## Calculated ionisation energy, electron affinity and surface energy of films with (100) faces

We calculated the ionisation energy, electron affinity and surface energy of 8 films with (100) faces with PBE, running GPAW, and the values are set out in the table below.

```
crystal	crystal structure	film	ionisation energy (eV)	electron affinity (eV)	surface energy (J/m²)
SrSnN2(100)	P4/nmm	4.0 Å	3.484	3.0	0.709
GeTe(100)	Pnma	6.0 Å	4.200	3.4	0.075
AlIn4P5(100)	I-4	9.3 Å	4.401	3.3	0.860
Ga3SbAs2(100)	I-4m2	4.2 Å	4.902	3.9	0.404
InBiO3(100)	Pnma	9.1 Å	5.767	3.9	0.643
CaCdF4(100)	Pmmn	7.8 Å	7.048	3.2	0.517
SiO2(100)	rutile	4.2 Å	8.882	4.2	0.912
MgF2(100)	rutile	9.4 Å	9.496	3.1	0.645
```

The surface energy ranged from 0.075 J/m² for GeTe(100) to 0.912 J/m² for SiO2(100). No clear relation between the surface energy and the ionisation energy appeared in this table. A similar surface energy did not mean a similar ionisation energy. The crystals InBiO3(100) and MgF2(100) had a surface energy of 0.643 J/m² and 0.645 J/m², but an ionisation energy of 5.767 eV and 9.496 eV.